**C-axis thermal expansion coefficient at 300 K and elastic constant C44 of crystals of space group R-3m that contain oxygen**

The table lists the c-axis thermal expansion coefficient at 300 K and elastic constant C44 of 8 crystals of space group R-3m that contain oxygen. All values were calculated with PET-OMAD-S in UPET.

| crystal | c-axis thermal expansion coefficient at 300 K (×10⁻⁶/K) | C44 (GPa) |
|---|---|---|
| SrHgO2 | 2.2 | 6.27 |
| LiCoO2 | 18.9 | 50.83 |
| GaCuO2 | 0.1 | 24.20 |
| KScO2 | 14.6 | 45.53 |
| BaHgO2 | 1.0 | 7.05 |
| YCuO2 | 11.8 | 36.25 |
| GaAgO2 | 4.1 | 14.50 |
| GaInO2 | 9.3 | 58.04 |

The c-axis thermal expansion coefficient at 300 K and the elastic constant C44 tend to rise together. There may be exceptions. The tendency does not hold for SrHgO2 and GaCuO2. The c-axis thermal expansion coefficient at 300 K of SrHgO2 is 2.2 ×10⁻⁶/K, that of GaCuO2 is 0.1 ×10⁻⁶/K. The elastic constant C44 of SrHgO2 is 6.27 GPa, that of GaCuO2 is 24.20 GPa, so it is lower for SrHgO2. KScO2 and GaInO2 also depart from the tendency: KScO2 has the larger c-axis thermal expansion coefficient at 300 K (14.6 ×10⁻⁶/K against 9.3 ×10⁻⁶/K), yet its elastic constant C44 is lower (45.53 GPa against 58.04 GPa). No crystal in the table has an elastic constant C44 above that of GaInO2, which is 58.04 GPa. No crystal has one below that of SrHgO2, which is 6.27 GPa.